# Calculated mean nearest-neighbour distance and maximum zone-centre phonon frequency without LO shift for crystals that contain nitrogen

Calculations with PBE in Quantum ESPRESSO gave mean nearest-neighbour distance and maximum zone-centre phonon frequency without LO shift for 9 crystals that contain nitrogen, as tabulated below.

| crystal | mean nearest-neighbour distance (Å) | max. phonon at Γ, no LO shift (cm⁻¹) |
|---|---|---|
| SrZn2N2 (P-3m1) | 2.251 | 436.9 |
| ScInPN (P3m1) | 2.283 | 453.7 |
| Ga2PN (P-4m2) | 2.127 | 477.6 |
| YGaN2 (P-4m2) | 2.090 | 584.7 |
| MgSnN2 (R3m) | 2.066 | 647.1 |
| Ga3AlN4 (P-43m) | 1.931 | 678.1 |
| Al2GaN3 (Cmc2_1) | 1.913 | 705.6 |
| AlN (NiAs type) | 2.054 | 773.8 |
| WN2 (Fd-3m) | 1.852 | 1213.0 |

The table shows a tendency for maximum zone-centre phonon frequency without LO shift to be lower where mean nearest-neighbour distance is larger. Compare ScInPN and SrZn2N2: ScInPN has the larger mean nearest-neighbour distance (2.283 Å, 2.251 Å), yet its maximum zone-centre phonon frequency without LO shift of 453.7 cm⁻¹ is higher than that of SrZn2N2, 436.9 cm⁻¹. Mean nearest-neighbour distance is largest for ScInPN (2.283 Å) and smallest for WN2 (1.852 Å).